Below are calculated shear modulus, maximum zone-centre phonon frequency without LO shift and elastic constant C11 for 16 crystals that contain copper. Method: PET-OMat-S, program: UPET 0.3.1.

| crystal | structure | shear modulus (GPa) | max. phonon at Γ, no LO shift (cm⁻¹) | C11 (GPa) |
|---|---|---|---|---|
| ScCu | CsCl type | 36.69 | 187.88 | 117.88 |
| Ni2Cu7 | P-31m | 61.01 | 245.52 | 262.23 |
| FeNi3CuPt3 | P-4m2 | 76.11 | 251.47 | 246.27 |
| CoCu2Ag | R-3m | 44.01 | 251.92 | 216.93 |
| CuCl | wurtzite | 10.73 | 253.69 | 61.74 |
| Ni2Cu2Ru | I4/mmm | 65.71 | 268.86 | 279.98 |
| Mg2GaCuSe4 | I-42m | 21.30 | 291.36 | 68.96 |
| AlInCoCu | P4mm | 47.95 | 302.60 | 153.57 |
| CuPbP2 | I-42d | 17.53 | 316.60 | 74.30 |
| ZrHfCu2Si4 | P4mm | 81.26 | 349.39 | 225.84 |
| Al3Cu2Ir | P4/mmm | 31.54 | 361.47 | 151.64 |
| Al5Cu3Pt2 | P4/mmm | 28.15 | 363.27 | 137.55 |
| Rb4CuAsBr3 | P-6m2 | 3.48 | 396.41 | 13.23 |
| MgCu4O5 | I-4m2 | 20.58 | 528.43 | 188.06 |
| CdCu3O4 | Pm-3m | 23.20 | 536.28 | 182.10 |
| Cu2AgN | P4/mmm | 31.35 | 666.16 | 235.23 |

Shear modulus and elastic constant C11 tend to move together here. The crystals with a higher shear modulus mostly show a higher elastic constant C11. Compare ScCu and MgCu4O5: ScCu has a shear modulus of 36.69 GPa and MgCu4O5 one of 20.58 GPa, so ScCu has the higher shear modulus. Its elastic constant C11 is lower, though: 117.88 GPa for ScCu, 188.06 GPa for MgCu4O5. ZrHfCu2Si4 has the highest shear modulus in the table at 81.26 GPa, and Rb4CuAsBr3 the lowest at 3.48 GPa. Splitting the table: 3 crystals contain nickel, and their mean shear modulus is 67.61 GPa, against 30.60 GPa for the remaining ones.